### Computed net spin moment per atom, mean nearest-neighbour distance and formation energy for crystals that contain lanthanum

For 11 crystals that contain lanthanum I calculated net spin moment per atom, mean nearest-neighbour distance and formation energy with PBE. The runs were done in VASP 6.6.1, and the results are in the table. The mean atomic mass is not a calculated result. It follows directly from the formula.

```
crystal                    net moment per atom (μB)  mean nearest-neighbour distance (Å)  mean atomic mass (u)  formation energy (eV/atom)
La2FeBiO6 (P-6m2)                             0.418                                2.186                  63.9                       −2.32
LaYTi2O6 (P-3m1)                              0.036                                2.057                  42.0                       −3.14
LaCoO3 (cubic perovskite)                     0.303                                2.076                  49.2                       −2.22
LaFeO3 (R3m)                                  0.000                                2.035                  48.6                       −2.36
LaGdH6 (R-3m)                                 0.869                                2.293                  37.8                       −0.56
La2ScTiO6 (P4/mmm)                            0.046                                2.157                  46.7                       −3.26
LaTi2NbO7 (Cmcm)                              0.179                                1.978                  40.0                       −2.92
LaLu2FeO6 (Amm2)                              0.500                                2.140                  64.1                       −2.86
La2ScTiO6 (R-3)                               0.100                                2.117                  46.7                       −3.36
LaTiAl2O6 (I-42m)                             0.100                                1.987                  33.7                       −2.94
LaMnCuGe2 (I-4m2)                             0.715                                2.655                  80.5                       −0.50
```

The highest formation energy in the table belongs to LaMnCuGe2 (−0.50 eV/atom), the lowest to La2ScTiO6 (R-3) (−3.36 eV/atom). Crystals with a larger net spin moment per atom tend to have a higher formation energy as well, though not without exceptions. La2ScTiO6 (R-3) goes against this: its net spin moment per atom is larger than that of LaFeO3 (0.100 μB against 0.000 μB), yet its formation energy is lower (−3.36 eV/atom against −2.36 eV/atom). Splitting the table, the 5 crystals that contain titanium average −3.12 eV/atom in formation energy, against −1.80 eV/atom for all others.